Crystals of three elements: volume per atom and band gap

All 14 crystals of three elements in the table were run through CP2K 2026.2 with PBE+D4 to obtain their volume per atom and band gap.

```
crystal                    volume per atom (Å³)  band gap (eV)
AlBAs2 (P-6m2)                            21.33          0.000
In2SbAs (R3m)                             32.03          0.000
BaLiH3 (cubic perovskite)                 12.42          2.314
Al3SbAs2 (I-4m2)                          24.83          1.199
LiNO3 (R-3c)                               9.86          2.963
Ba3BiN (Pm-3m)                            34.83          0.000
Sr2NCl (R-3m)                             23.04          1.923
Zn2CdO3 (Imm2)                            13.51          0.147
Al2SbP (P3m1)                             24.43          0.262
Li4HN (I4_1/a)                             9.62          2.013
AlB3N4 (Pmm2)                              9.80          2.558
AlBN2 (P-6m2)                             11.93          2.208
InAgO2 (R-3m)                             15.12          0.170
GaIn2P3 (P3m1)                            23.88          0.543
```

Sorting by volume per atom roughly reverses the order by band gap, with a larger volume per atom usually meaning a smaller band gap. An exception is Al3SbAs2 against AlBAs2. Its volume per atom is larger (24.83 Å³ against 21.33 Å³), yet its band gap is larger (1.199 eV against 0.000 eV). Among the 3 crystals that contain lithium, the mean band gap comes to 2.430 eV, while the others have a mean of 0.819 eV.

Band gaps from PBE+D4 typically fall short of measured values.